For 7 crystals of space group Amm2 that contain cadmium, the volume per atom, transverse speed of sound and longitudinal speed of sound were calculated with PET-MAD-S 1.6, using UPET, and the results are collected in the following table. The calculations do not decide whether all the crystals can be made, and some of them have not been made at all.

| crystal | volume per atom (Å³) | transverse speed of sound (km/s) | longitudinal speed of sound (km/s) |
|---|---|---|---|
| Be3CdSeS3 | 17.76 | 3.1 | 5.824 |
| Mg3CdSeS3 | 24.18 | 2.5 | 5.122 |
| Zn3CdSeS3 | 21.74 | 2.4 | 4.678 |
| CdCu2SnSe2S2 | 22.84 | 2.0 | 4.180 |
| CdCu3SeS3 | 19.61 | 1.7 | 4.274 |
| La2Mg3Cd5 | 25.29 | 1.6 | 3.458 |
| CdHg3SeS3 | 26.82 | 1.4 | 3.183 |

The longitudinal speed of sound and the volume per atom are seen to move in opposite directions in most cases, so that crystals with a higher longitudinal speed of sound tend to show a smaller volume per atom. The trend does not hold for Mg3CdSeS3 and CdCu3SeS3: although Mg3CdSeS3 has the higher longitudinal speed of sound of the two (5.122 km/s against 4.274 km/s), its volume per atom of 24.18 Å³ is larger than the 19.61 Å³ of CdCu3SeS3. The largest volume per atom in the table is found for CdHg3SeS3, at 26.82 Å³, and the smallest volume per atom for Be3CdSeS3, at 17.76 Å³.